Effective hole mass, effective electron mass and band gap of crystals of space group Amm2

I calculated effective hole mass, effective electron mass and band gap for 6 crystals of space group Amm2 with r2SCAN, using GPAW 26.7.0. The results are collected in the table below. The geometries had been relaxed with PBE before I ran these calculations. The mean atomic mass is not a result of the calculations. It follows directly from the formula.

```
crystal       hole mass (mₑ)  mean atomic mass (u)  electron mass (mₑ)  band gap (eV)
BaB2C6                 0.281                    26                0.62           0.41
Zn3CdO4                0.398                    47                0.15           0.70
MgZn3O4                0.721                    36                0.25           1.70
CaZn3O4                0.824                    38                0.26           1.63
Ba3Ti2PbO9             1.511                    57                0.55           1.57
Sr2Bi2BrClO4           2.679                    77                0.67           3.72
```

- The largest band gap in the table belongs to Sr2Bi2BrClO4 (3.72 eV), the smallest to BaB2C6 (0.41 eV).
- Sorting by band gap shows a tendency: the crystals with a larger band gap mostly have a larger effective hole mass.
- An exception is MgZn3O4: its band gap (1.70 eV) is larger than that of Ba3Ti2PbO9 (1.57 eV), yet its effective hole mass (0.721 mₑ) is smaller than that of Ba3Ti2PbO9 (1.511 mₑ).